Calculations with BLYP in SIESTA gave the band gaps of 8 crystals that contain sulfur, which the table reports. The crystal structures were relaxed beforehand with LDA. The column of mean atomic mass is derived from the formula alone.

```
crystal       structure  band gap (eV)  mean atomic mass (u)
IrBiS            Pmn2_1           0.00                   144
IrWS             Pmn2_1           0.00                   136
IrAsS            Pmn2_1           0.94                   100
MgZnCd4Se5S          Pm           1.15                    81
IrPS             Pmn2_1           1.34                    85
MgZnCd4Se3S3         Pm           1.35                    73
MgZnCd4SeS5          Pm           1.65                    65
MgZnCd4S6            Pm           1.75                    61
```

In most cases, a larger band gap goes with a lower mean atomic mass. IrPS and MgZnCd4Se5S depart from this tendency. The band gap of IrPS is larger (1.34 eV against 1.15 eV), but its mean atomic mass is higher (85 u against 81 u). For the 4 crystals that contain cadmium, the mean band gap is 1.48 eV. The remaining entries average 0.57 eV.